PBE+D2 calculations in Quantum ESPRESSO gave the densities of states near the Fermi level listed here for 10 crystals that contain ruthenium. Structures: relaxed with PBEsol before these calculations. The column of mean atomic mass is taken from the formula alone.

\begin{tabular}{lrr}
\hline
crystal & mean atomic mass (u) & DOS within 0.2 eV of the Fermi level (states/eV per atom) \\
\hline
Al2NiRu (Cmmm) & 53.4 & 0.2 \\
CaRu2P2 (I4/mmm) & 60.8 & 0.3 \\
Al2CuRu (P4/mmm) & 54.6 & 0.3 \\
Al6Cu2Ru (I4/mmm) & 43.3 & 0.4 \\
RuO2 (rutile) & 44.4 & 0.6 \\
Nb2CuRu (P4/mmm) & 87.6 & 0.8 \\
Ti2CuRu (P4/mmm) & 65.1 & 1.0 \\
Ni2CuRu (R3m) & 70.5 & 1.3 \\
CoNi2Ru (R-3m) & 69.3 & 1.3 \\
CoRu7 (Im-3m) & 95.8 & 2.2 \\
\hline
\end{tabular}

The density of states near the Fermi level is highest for CoRu7, at 2.2 states/eV per atom, and lowest for Al2NiRu, at 0.2 states/eV per atom. Where the density of states near the Fermi level is higher, the mean atomic mass tends to be higher too. Compare RuO2 and CaRu2P2: the density of states near the Fermi level is 0.6 states/eV per atom against 0.3 states/eV per atom, so higher for RuO2, but the mean atomic mass of RuO2, 44.4 u, is lower than the 60.8 u of CaRu2P2. Mean density of states near the Fermi level: 0.3 states/eV per atom for the 3 crystals that contain aluminium, 1.1 states/eV per atom for the rest.